Point defects in crystals that contain zirconium: distance to the site's neighbours, change in volume per atom and density of states near the Fermi level

In this table, 10 point defects in crystals that contain zirconium appear with their distance to the site's neighbours, change in volume per atom and density of states near the Fermi level. None of the numbers were measured. All were calculated with PBE in VASP 6.6.1.

| crystal | crystal structure | defect | mean distance to neighbours (Å) | change in volume (%) | DOS within 0.4 eV of the Fermi level (states/eV per atom) |
|---|---|---|---|---|---|
| Zr4C3N | R-3m | 25% Hf | 2.3339 | -1.05 | 0.17 |
| Zr3HfC2N2 | Cm | 12.5% S | 2.4965 | 2.81 | 0.27 |
| ZrHf2Ti2N5 | Imm2 | 20% C | 2.2034 | 1.29 | 0.35 |
| Zr5C2N3 | R-3m | 25% P | 2.6245 | 3.87 | 0.30 |
| Zr4NbN5 | C2/m | 20% O | 2.3732 | 0.55 | 0.35 |
| Zr2CS | P6_3/mmc | N-doped, cell of 32 atoms | 2.3215 | -0.40 | 0.25 |
| ZrHfTi2Si4 | Pm | 25% In | 2.8244 | 8.89 | 0.51 |
| ZrHfCN | P3m1 | 25% W | 2.2344 | -2.84 | 0.26 |
| ZrN | rock salt | 12.5% Nb | 2.2834 | -1.50 | 0.35 |
| ZrTiVN3 | P-3m1 | 16.7% S | 2.6549 | 8.50 | 0.66 |

On the whole, distance to the site's neighbours follows change in volume per atom: where the change in volume per atom is larger, the distance to the site's neighbours tends to be larger. Against this tendency, ZrHf2Ti2N5 with 20% C has a larger change in volume per atom than Zr4C3N with 25% Hf (1.29 % against -1.05 %) but a smaller distance to the site's neighbours (2.2034 Å against 2.3339 Å). Averaged over the 3 crystals that contain titanium, the distance to the site's neighbours is 2.5609 Å, against 2.3811 Å for the rest. At the top end of the distance to the site's neighbours range stands ZrHfTi2Si4 with 25% In with 2.8244 Å. The bottom end is ZrHf2Ti2N5 with 20% C with 2.2034 Å.